The following table holds the ionisation energy, minimum direct gap and electron affinity of 15 films that contain selenium. The values come from calculations in VASP with TPSS. All calculations start from structures relaxed earlier with PBEsol.

\begin{tabular}{lrrrrr}
\hline
crystal & crystal structure & film & ionisation energy (eV) & minimum direct gap (eV) & electron affinity (eV) \\
\hline
Ge4SnTe4Se(11-20) & R3m & 8.4 Å & 4.60 & 0.73 & 4.0 \\
GeSnTeSe(110) & P4mm & 8.9 Å & 4.37 & 0.51 & 3.9 \\
MgZn3SeS3(010) & Cm & 3.9 Å & 6.33 & 3.39 & 2.9 \\
BeCdSeS(11-20) & R3m & 5.8 Å & 6.03 & 2.40 & 3.6 \\
ZnCd2SeS2(100) & I-4m2 & 6.1 Å & 5.58 & 1.76 & 3.8 \\
GeSe(11-20) & R3m & 15.7 Å & 4.76 & 0.65 & 4.2 \\
CdSe(110) & zinc blende & 12.9 Å & 5.70 & 1.37 & 4.3 \\
Pb2SeS(11-20) & P3m1 & 8.4 Å & 4.39 & 1.12 & 3.5 \\
MgZn3Se2S2(11-20) & P3m1 & 9.8 Å & 5.87 & 2.53 & 3.3 \\
In2Se3(110) & Imm2 & 11.6 Å & 5.93 & 1.41 & 4.6 \\
Zn2SeS(11-20) & R3m & 7.8 Å & 5.90 & 2.43 & 3.5 \\
BiSbTe2Se(010) & Cm & 8.5 Å & 4.66 & 0.64 & 4.2 \\
GeSe2(010) & Fdd2 & 15.7 Å & 5.87 & 1.53 & 4.4 \\
Pb3SeS2(10-10) & P-3m1 & 3.7 Å & 4.26 & 0.89 & 3.4 \\
Cd3TeSe2(11-20) & P3m1 & 6.6 Å & 5.48 & 1.64 & 3.8 \\
\hline
\end{tabular}

The ionisation energy and the minimum direct gap tend to rise together: where the ionisation energy is higher, the minimum direct gap is mostly larger as well. GeSe(11-20) and Pb2SeS(11-20) depart from this tendency. The ionisation energy of GeSe(11-20) is higher (4.76 eV against 4.39 eV), but its minimum direct gap is smaller (0.65 eV against 1.12 eV). Splitting the table gives 4 crystals that contain zinc, with a mean minimum direct gap of 2.53 eV. The other crystals average 1.17 eV.